## Calculated values of volume per atom and minimum direct gap for crystals that contain magnesium

For 13 crystals that contain magnesium I calculated the volume per atom and minimum direct gap with PBEsol+D3(BJ), running the calculations in SIESTA. The results are in the table that follows.

```
crystal	structure	volume per atom (Å³)	minimum direct gap (eV)
MgHgTe2	I-42d	33.15	1.0
SrMg2Bi2	P-3m1	30.20	0.6
Mg2ZnCdSe4	Cm	25.35	1.8
SrMg2As2	P-3m1	23.85	1.7
Mg2ZnCdS4	Cm	21.95	2.4
Mg3TeC	Pm-3m	17.36	0.7
Ba2MgO3	P-3m1	16.42	2.3
MgSnO2	P2_1/m	15.31	2.1
Mg2ZnCdO4	Cm	12.67	1.4
BaMgC2O6	R-3m	11.86	4.1
MgZnO2	R-3m	9.32	3.1
Mg3ZnO4	Pm-3m	9.32	3.5
Mg3ZnO4	Cmmm	9.31	3.5
```

Of all the crystals here, BaMgC2O6 has the largest minimum direct gap (4.1 eV), while SrMg2Bi2 has the smallest (0.6 eV). Crystals with a larger volume per atom mostly have a smaller minimum direct gap. Mg2ZnCdS4 and Mg2ZnCdO4 go against this: with 21.95 Å³ against 12.67 Å³, Mg2ZnCdS4 has the larger volume per atom, while its minimum direct gap (2.4 eV) is larger than that of Mg2ZnCdO4 (1.4 eV). Another case I want to point out involves Mg2ZnCdSe4 and Mg3TeC. I obtain a volume per atom of 25.35 Å³ for Mg2ZnCdSe4 and 17.36 Å³ for Mg3TeC, so Mg2ZnCdSe4 has the larger volume per atom. The minimum direct gap of Mg2ZnCdSe4, however, is larger, with 1.8 eV for Mg2ZnCdSe4 against 0.7 eV for Mg3TeC.